Young's modulus and basal-plane phonon-limited resistivity at 300 K of crystals that contain hafnium

Below are 12 crystals that contain hafnium. For each, Young's modulus and basal-plane phonon-limited resistivity at 300 K were computed with r2SCAN in the unnamed code.

```
crystal    structure  Young's modulus (GPa)  basal-plane phonon-limited resistivity at 300 K (μΩ cm)
HfB2          P6/mmm                 571.61                                                        5
HfTiC2        P4/mmm                 453.88                                                       19
HfNbN           P3m1                 310.77                                                       40
ZrHfN2         P-6m2                 397.11                                                       38
HfNbSi          P3m1                 129.66                                                       23
ZrHf2TiN4      I-4m2                 424.55                                                       23
Zr2HfN3        P-3m1                 403.35                                                       17
HfNbGe2       P4/mmm                 159.71                                                       67
ZrHfC2        P4/mmm                 437.29                                                       17
Hf2CN         P4/mmm                 485.33                                                       13
HfTi2C3        P-3m1                 451.58                                                       14
ZrHfCN        P4/mmm                 468.47                                                       14
```

At the top for Young's modulus stands HfB2, with 571.61 GPa. At the bottom stands HfNbSi, with 129.66 GPa. Crystals with a higher basal-plane phonon-limited resistivity at 300 K tend to have a lower Young's modulus. Compare HfNbN with HfNbSi. The basal-plane phonon-limited resistivity at 300 K is 40 μΩ cm for HfNbN and 23 μΩ cm for HfNbSi. The Young's modulus is 310.77 GPa and 129.66 GPa. So HfNbN has the higher basal-plane phonon-limited resistivity at 300 K and yet the higher Young's modulus. Of the crystals, 3 contain niobium. Their mean Young's modulus is 200.05 GPa, against 454.80 GPa for the others.